Calculated values of maximum atomic spin moment, maximum gap near the Fermi level and distance to the site's neighbours are given below for 10 point defects in crystals that contain oxygen. All calculations used PBEsol and were run in the unnamed plane-wave code.

```
crystal    crystal structure                                              defect  max. spin moment of an atom (μB)  max. gap near the Fermi level (eV)  mean distance to neighbours (Å)
YVO4                  I4_1/a                          Ti-doped, cell of 24 atoms                              0.14                                 2.6                             1.83
Li3AsO4               Pmn2_1                           F-doped, cell of 32 atoms                              0.13                                 2.0                             1.84
SrTiO3                  P4mm   12.5% Fe, −0.8% biaxial strain in the (001) plane                              1.55                                 0.7                             1.88
MgZnSi2O6                 R3                                               25% V                              0.77                                 2.1                             1.91
Si3CO8                    C2                          In-doped, cell of 48 atoms                              0.16                                 4.6                             2.05
LiTaO3                   R3c                          Sc-doped, cell of 70 atoms                              0.36                                 3.7                             2.07
Mg4ZnO5                 C2/m                          Cu-doped, cell of 50 atoms                              0.59                                 1.9                             2.13
ThHf2O6                P-31m                                             5.56% N                              0.59                                 3.2                             2.23
Al4SnO8                 C2/m                                            8.33% Pb                              0.13                                 1.8                             2.28
MgZnO2                  R-3m  12.5% Au, −1.5% biaxial strain in the (0001) plane                              0.46                                 0.3                             2.28
```

In this table there is no clear relationship between maximum gap near the Fermi level and maximum atomic spin moment.